### Computed Fermi velocity and density of states near the Fermi level for a set of crystals of space group R-3m

Listed below are 10 crystals of space group R-3m with their Fermi velocity and density of states near the Fermi level. All values were computed with r2SCAN using VASP. Prior to the calculations, each structure was relaxed using PBEsol.

```
crystal,mean Fermi velocity (×10⁵ m/s),DOS within 0.2 eV of the Fermi level (states/eV per atom)
Ga2PN,9.21,0.25
Cu3Au,11.22,0.28
VSnN2,4.91,0.34
PtGeO2,4.81,0.37
Ti2NO,5.56,0.38
TaNbSi2,5.31,0.57
FeNi3,3.51,0.92
Lu,2.78,1.44
Sc,2.21,1.80
Pd3Pt,3.13,1.84
```

No crystal in the table exceeds the density of states near the Fermi level of Pd3Pt, which is 1.84 states/eV per atom. None falls below that of Ga2PN, which is 0.25 states/eV per atom. Crystals with a higher Fermi velocity tend to have a lower density of states near the Fermi level. Compare Ti2NO and VSnN2. The Fermi velocity is higher for Ti2NO (5.56 ×10⁵ m/s) than for VSnN2 (4.91 ×10⁵ m/s), while the density of states near the Fermi level is higher for Ti2NO (0.38 states/eV per atom) than for VSnN2 (0.34 states/eV per atom). Dividing the table by whether the crystals contain nitrogen gives 3 crystals with a mean density of states near the Fermi level of 0.32 states/eV per atom and a remainder with a mean of 1.03 states/eV per atom.